**Computed formation energy, bulk modulus and transverse speed of sound of crystals of space group Cc**

PET-OMAD-S calculations with UPET were performed for 14 crystals of space group Cc, and the resulting formation energy, bulk modulus and transverse speed of sound are given in the table.

| crystal | formation energy (eV/atom) | bulk modulus (GPa) | transverse speed of sound (km/s) |
|---|---|---|---|
| BaSbCl | −1.068 | 26.31 | 1.3 |
| HfSiGeN4 | −0.875 | 178.01 | 3.3 |
| MgZn3Se4 | −0.795 | 56.73 | 2.2 |
| AlInS3 | −0.790 | 26.06 | 2.3 |
| AlGaTeS2 | −0.709 | 28.18 | 2.3 |
| GaInS3 | −0.609 | 25.40 | 2.1 |
| ZnBeCdTe3 | −0.358 | 47.57 | 2.0 |
| Zn3CdHgTe5 | −0.338 | 44.63 | 1.7 |
| CdAg2SnTe3S | −0.182 | 42.81 | 1.5 |
| AgHgPS3 | −0.170 | 36.69 | 1.6 |
| ZnSnSbP | −0.082 | 55.88 | 2.3 |
| TiAlWSn3 | −0.040 | 104.50 | 2.4 |
| CuGe2As3 | −0.017 | 68.14 | 2.4 |
| TiAl2WSn2 | 0.008 | 90.17 | 2.5 |

- The upper end of the transverse speed of sound range is occupied by HfSiGeN4 (3.3 km/s) and the lower end by BaSbCl (1.3 km/s).
- A broad positive correlation between transverse speed of sound and bulk modulus is observed, with a higher transverse speed of sound mostly going together with a higher bulk modulus.
- An exception is provided by AlInS3 and Zn3CdHgTe5: AlInS3 has the higher transverse speed of sound (2.3 km/s against 1.7 km/s), yet its bulk modulus is lower (26.06 GPa against 44.63 GPa).
- The 3 crystals that contain cadmium show a mean transverse speed of sound of 1.7 km/s, compared with 2.2 km/s for the remaining ones.